## Tabulated c-axis product of resistivity and mean free path and mean nearest-neighbour distance for crystals of space group P3m1

The c-axis product of resistivity and mean free path and mean nearest-neighbour distance of 19 crystals of space group P3m1 were calculated with PBEsol by means of the unnamed code. The values are reported in the table below.

| crystal | c-axis product of resistivity and mean free path (×10⁻¹⁶ Ω m²) | mean nearest-neighbour distance (Å) |
|---|---|---|
| TaWN | 5.42 | 2.1279 |
| HfTa2CN2 | 7.47 | 2.2023 |
| TiTaC | 8.01 | 2.1352 |
| AgRhIr2 | 8.11 | 2.6762 |
| HfTaC | 8.40 | 2.2091 |
| Ga2Cu3Ag | 9.77 | 2.5750 |
| CuAgRu | 10.12 | 2.6142 |
| AgPt2Ru | 11.26 | 2.6942 |
| TiCuAg | 12.42 | 2.6788 |
| NiAuPdSn | 14.35 | 2.5070 |
| TiAl2Ag | 14.67 | 2.7856 |
| TiMoGe | 17.72 | 2.5976 |
| TiGa2Ag | 17.76 | 2.7937 |
| GaAuPd2Sn | 19.64 | 2.6032 |
| NbVC | 19.94 | 2.0761 |
| ZrWSi | 26.10 | 2.5394 |
| ZrHfAsC | 30.21 | 2.4217 |
| TaV2CN2 | 92.22 | 2.0918 |
| Ga2SbAsN2 | 631.56 | 2.1375 |

For these crystals, knowledge of the c-axis product of resistivity and mean free path gives no clear indication of the mean nearest-neighbour distance. For TiTaC and AgRhIr2 the c-axis product of resistivity and mean free path is practically the same, 8.01 ×10⁻¹⁶ Ω m² against 8.11 ×10⁻¹⁶ Ω m². The mean nearest-neighbour distance, however, is 2.1352 Å in the one case and 2.6762 Å in the other. Of all entries, the mean nearest-neighbour distance of TiGa2Ag is the largest, with 2.7937 Å. The mean nearest-neighbour distance of NbVC is the smallest, with 2.0761 Å.